## Calculated Fermi velocities of crystals of four elements

This page collects calculated Fermi velocities for 8 crystals of four elements. The calculations used rSCAN as implemented in VASP. The geometries used here were relaxed with PBE in a separate step. Unlike the other columns, the mean atomic mass needs no calculation and follows from the formula.

| crystal | structure | mean Fermi velocity (×10⁵ m/s) | mean atomic mass (u) |
|---|---|---|---|
| CuAgPtSn | F-43m | 10.3 | 121 |
| HfNbCN | R3m | 6.7 | 74 |
| CaCuSO | Pmmm | 6.5 | 38 |
| TiNbCN | R3m | 6.3 | 42 |
| ZnGeAsP | R3m | 4.2 | 61 |
| NbMoCN | P3m1 | 3.6 | 54 |
| HgGeBiAs | R3m | 3.6 | 139 |
| HfNbCN | P3m1 | 3.0 | 74 |

No clear trend connects the mean atomic mass with the Fermi velocity here. The Fermi velocity is highest for CuAgPtSn and lowest for HfNbCN (P3m1), with values of 10.3 ×10⁵ m/s and 3.0 ×10⁵ m/s.